## Computed mean nearest-neighbour distance, band gap, formation energy and density for a set of crystals of space group Amm2

All entries in the table below, the mean nearest-neighbour distance, band gap, formation energy and density of 15 crystals of space group Amm2, are results of calculations with AM05 performed in SIESTA.

\begin{tabular}{lrrrr}
\hline
crystal & mean nearest-neighbour distance (Å) & band gap (eV) & formation energy (eV/atom) & density (g/cm³) \\
\hline
SnPbSbCl & 3.0173 & 0.00 & -0.270 & 6.7 \\
ZnCd3Te4 & 2.7263 & 0.84 & -0.277 & 5.8 \\
ZnCd3Te3Se & 2.6392 & 0.75 & -0.340 & 5.8 \\
Ga4AsP3 & 2.3813 & 1.31 & -0.381 & 4.4 \\
ZnCd3Te2Se2 & 2.6080 & 0.59 & -0.387 & 5.7 \\
Al4AsP3 & 2.3895 & 1.26 & -0.499 & 2.7 \\
Ni2Pt4Si3 & 2.3857 & 0.00 & -0.636 & 13.6 \\
Mg4GaInAg2S8 & 2.4238 & 1.92 & -0.897 & 3.4 \\
TaNbN2 & 2.1886 & 0.00 & -1.411 & 12.0 \\
ZrHf3N2 & 2.2178 & 0.00 & -1.460 & 11.9 \\
NbSn2BiO6 & 2.0547 & 2.15 & -1.632 & 6.2 \\
ScTiBi2O6 & 1.9992 & 0.00 & -2.214 & 7.5 \\
Ca2NbBiO6 & 2.0140 & 3.11 & -2.418 & 3.7 \\
BaSrTi2O6 & 2.0800 & 1.79 & -3.292 & 5.6 \\
KLaHf2O6 & 2.1898 & 3.39 & -3.337 & 7.6 \\
\hline
\end{tabular}

Of the crystals in the table, SnPbSbCl has the largest mean nearest-neighbour distance, at 3.0173 Å, and ScTiBi2O6 the smallest, at 1.9992 Å. There is a general tendency for the formation energy to be higher where the mean nearest-neighbour distance is larger. A counterexample is provided by Mg4GaInAg2S8 and Ga4AsP3. With a mean nearest-neighbour distance of 2.4238 Å, Mg4GaInAg2S8 lies above Ga4AsP3 at 2.3813 Å, but its formation energy, at -0.897 eV/atom, is lower than the -0.381 eV/atom found for Ga4AsP3. The same kind of deviation appears for KLaHf2O6 relative to NbSn2BiO6. Here KLaHf2O6 has the larger mean nearest-neighbour distance, 2.1898 Å against 2.0547 Å, and yet a formation energy of -3.337 eV/atom, which is lower than the value of -1.632 eV/atom for NbSn2BiO6. Compare NbSn2BiO6 and BaSrTi2O6: the mean nearest-neighbour distance is 2.0547 Å and 2.0800 Å, nearly identical, whereas the formation energy is -1.632 eV/atom and -3.292 eV/atom.

These results say nothing about whether the crystals can all be made. Some of them exist only on paper.